Point defects in crystals that contain tin: maximum gap near the Fermi level and substitution energy

The maximum gap near the Fermi level and substitution energy given here for 10 point defects in crystals that contain tin are calculated values (r2SCAN+D3(BJ), VASP).

```
crystal    crystal structure                      defect  max. gap near the Fermi level (eV)  substitution energy (eV)
WSnSeS3                 P3m1  Br-doped, cell of 24 atoms                                0.30                     1.051
HfSnSe2S2               P3m1   F-doped, cell of 24 atoms                                1.02                    -1.388
SnC7                   P-43m  Al-doped, cell of 32 atoms                                1.67                    -4.539
Sn4Se7S                   Pm   P-doped, cell of 24 atoms                                0.52                     2.093
SnS2               CdI2 type  Br-doped, cell of 27 atoms                                1.76                     0.219
ZrSnSeS3                P3m1   I-doped, cell of 24 atoms                                0.82                     0.306
ZrSnSe2S2               P3m1  As-doped, cell of 24 atoms                                0.29                     2.762
PtSnSe2S2                 Pm   P-doped, cell of 24 atoms                                0.48                     1.668
Pt2Sn3S10               C2/m  Cl-doped, cell of 45 atoms                                1.42                     0.166
Sn2SeS3                 P3m1   P-doped, cell of 24 atoms                                0.72                     2.070
```

A larger maximum gap near the Fermi level is mostly accompanied by a lower substitution energy in this table. An exception is P-doped Sn4Se7S: its maximum gap near the Fermi level is larger than that of Br-doped WSnSeS3 (0.52 eV against 0.30 eV), yet its substitution energy is higher (2.093 eV against 1.051 eV). The same deviation occurs for Br-doped SnS2 relative to F-doped HfSnSe2S2. The larger maximum gap near the Fermi level belongs to Br-doped SnS2 (1.76 eV vs. 1.02 eV), but its substitution energy is higher (0.219 eV vs. -1.388 eV). Grouping the table by whether the crystals contain selenium gives a mean substitution energy of 1.223 eV for those 7 crystals and -1.385 eV for the others. Of the crystals in the table, As-doped ZrSnSe2S2 has the highest substitution energy (2.762 eV) and Al-doped SnC7 the lowest substitution energy (-4.539 eV).